For 8 crystals that contain phosphorus, the table gives the formation energy and volume per atom as we calculate them with PBE+D3(BJ), using Quantum ESPRESSO. We add the mean atomic mass from the formula. It is not a result of the calculations.

\begin{tabular}{lrrrr}
\hline
crystal & structure & mean atomic mass (u) & formation energy (eV/atom) & volume per atom (Å³) \\
\hline
Rb5PH2 & P4/mmm & 57.54 & -0.127 & 36.6 \\
GePbP2 & R3m & 85.44 & 0.156 & 27.0 \\
SiPBr & Ima2 & 46.32 & -0.090 & 26.3 \\
GeSnP2 & R3m & 63.32 & 0.082 & 26.2 \\
SiPbP2 & P3m1 & 74.31 & 0.073 & 25.4 \\
Be2PI & R3m & 43.97 & -0.268 & 19.6 \\
Al2PN & R3m & 24.74 & -0.687 & 14.9 \\
Ga4PN3 & Imm2 & 43.99 & -0.063 & 13.6 \\
\hline
\end{tabular}

As a tendency, the table pairs a higher formation energy with a higher mean atomic mass. Ga4PN3 and Rb5PH2 go against this tendency. The formation energy of Ga4PN3 is higher (−0.063 eV/atom against −0.127 eV/atom), yet its mean atomic mass is lower (43.99 u against 57.54 u).